# Volume per atom and minimum direct gap for a set of crystals of space group P-3m1

For 15 crystals of space group P-3m1, the table gives the volume per atom and minimum direct gap as calculated with PBEsol. The calculations were run in GPAW.

\begin{tabular}{lrr}
\hline
crystal & volume per atom (Å³) & minimum direct gap (eV) \\
\hline
Cs2NaCl3 & 33.804 & 4.6 \\
Ca3Sb2 & 31.907 & 1.0 \\
Cs4AuRhC4 & 28.842 & 0.9 \\
BaCa2S3 & 25.413 & 2.4 \\
Mg2PbSe3 & 22.927 & 1.2 \\
CaCd2P2 & 21.634 & 0.9 \\
CaZn2As2 & 20.373 & 0.4 \\
BaHfSb2O8 & 17.773 & 2.6 \\
Rb4TiPtH12 & 15.443 & 0.9 \\
LaYO3 & 14.605 & 3.9 \\
Ba3ZrHf2O9 & 14.524 & 3.5 \\
K2TiF6 & 14.412 & 5.0 \\
Ba3ZrTi2O9 & 13.240 & 2.3 \\
YIn2N3 & 13.054 & 1.0 \\
Ce2ZrO6 & 12.349 & 1.9 \\
\hline
\end{tabular}

In this table, the volume per atom and the minimum direct gap are not related in any clear way. Cs2NaCl3 has the largest volume per atom in the table, 33.804 Å³, and Ce2ZrO6 the smallest, 12.349 Å³. For the 3 crystals that contain zirconium, the average volume per atom is 13.371 Å³. For all the others it is 21.682 Å³.